Here we give the effective hole mass and band gap for 16 crystals that contain germanium. These are calculated values, obtained with PBE+D3(BJ) in VASP. Before these calculations, all structures were relaxed with a different method, PBE.

| crystal | structure | hole mass (mₑ) | band gap (eV) |
|---|---|---|---|
| Si2GeSnO8 | C2 | 3.528 | 3.295 |
| Si3Ge3N8 | Pm | 1.273 | 2.946 |
| Zn4SiGe3N8 | P1 | 1.181 | 1.834 |
| Zn2GeSnO6 | R3 | 2.286 | 1.631 |
| In4Si3GeO14 | R-3m | 3.266 | 1.590 |
| Zn4SiGeSn2O12 | R3 | 2.597 | 1.456 |
| Si4GeC5 | Cm | 0.467 | 1.420 |
| In2SiGeO7 | Imma | 4.375 | 1.348 |
| Mg2Ge2AsP3 | C2 | 0.236 | 1.306 |
| Na4GeCS6 | Cm | 3.034 | 1.292 |
| MgGeAsP | I2_12_12_1 | 0.199 | 1.048 |
| Si3GePb4C8 | I-4m2 | 0.229 | 0.844 |
| Mg2Ge2As3P | C2 | 0.160 | 0.782 |
| CsRbGe2Br6 | P4/mmm | 0.076 | 0.730 |
| SiGe3Pb4C8 | I-4m2 | 0.144 | 0.477 |
| GaAuGeTe2Se2 | C2 | 0.095 | 0.298 |

- On the whole, the larger the effective hole mass, the larger the band gap.
- In2SiGeO7 goes against the trend when set beside Si3Ge3N8. Its effective hole mass is larger, 4.375 mₑ against 1.273 mₑ, while its band gap is smaller, 1.348 eV against 2.946 eV.
- CsRbGe2Br6 and In2SiGeO7 mark the lower and upper limits of the effective hole mass, with 0.076 mₑ and 4.375 mₑ respectively.
- For the other crystals the mean effective hole mass is 0.645 mₑ, whereas the 5 crystals that contain oxygen average 3.210 mₑ.